The table below lists the band gap and ionisation energy of 10 films with (11-20) faces. I calculated all values with PBEsol in GPAW 26.7.0. The atomic positions and cells had been relaxed with PBE before I ran these calculations.

```
crystal            crystal structure                    film  band gap (eV)  ionisation energy (eV)
GaInSb2(11-20)                  P3m1                   9.1 Å          0.926                     4.8
GaAlN2(11-20)                      –  8 Å, Ga at the surface          2.065                     5.8
GaInAsP(11-20)                  P3m1                   6.2 Å          1.066                     5.4
InBP2(11-20)                    P3m1                   7.3 Å          0.559                     4.9
BaAg2S2(11-20)                 P-3m1                   8.8 Å          0.989                     4.1
Be2Cd2TeS3(11-20)               P3m1                   9.8 Å          1.362                     5.1
Cd3SeS2(11-20)                  P3m1                   8.5 Å          1.535                     6.0
Ga2PN(11-20)                    P3m1                   3.6 Å          2.264                     5.4
GaInAs2(11-20)                  P3m1                   8.4 Å          1.109                     5.2
GaAuTe2(11-20)                   R3m                   4.5 Å          1.521                     5.4
```

Crystals with a larger band gap mostly turn out to have a higher ionisation energy as well. The tendency does not hold for BaAg2S2(11-20) compared with InBP2(11-20). Although the band gap of BaAg2S2(11-20) is larger (0.989 eV against 0.559 eV), its ionisation energy, 4.1 eV, is lower than the 4.9 eV of InBP2(11-20).

A further case is Be2Cd2TeS3(11-20) compared with GaInAsP(11-20). Here Be2Cd2TeS3(11-20) has the larger band gap (1.362 eV, against 1.066 eV for GaInAsP(11-20)), and still its ionisation energy of 5.1 eV is lower than the 5.4 eV I obtained for GaInAsP(11-20). The ionisation energies range from 4.1 eV for BaAg2S2(11-20) up to 6.0 eV for Cd3SeS2(11-20).